Calculations with LDA in GPAW 26.7.0 provide the densities of states near the Fermi level of the 8 crystals that contain molybdenum gathered in the table below. Before these calculations were made, the structures had been relaxed with a different method, r2SCAN. The column of mean atomic masses is derived from the formulae and does not depend on the calculations.

| crystal | structure | DOS within 0.2 eV of the Fermi level (states/eV per atom) | mean atomic mass (u) |
|---|---|---|---|
| MoSi3C4 | P3m1 | 0.234 | 28.5 |
| Ti3Cu2Mo | P4/mmm | 1.192 | 61.1 |
| Nb3Mo3C4 | P4mm | 0.488 | 61.5 |
| W2MoSi5Ge | Cm | 0.099 | 75.2 |
| TaCo6Mo | P-6m2 | 0.988 | 78.8 |
| MoSe2 | rutile | 0.751 | 84.6 |
| TaWMo2P4 | Pmm2 | 0.385 | 85.1 |
| Cs2MoBr6 | Fm-3m | 0.699 | 93.5 |

As far as this set of crystals is concerned, the mean atomic mass gives no clear indication of the density of states near the Fermi level. A similar mean atomic mass does not imply a similar density of states near the Fermi level, as Ti3Cu2Mo and Nb3Mo3C4 show: their mean atomic masses of 61.1 u and 61.5 u nearly coincide, while their densities of states near the Fermi level are 1.192 states/eV per atom and 0.488 states/eV per atom.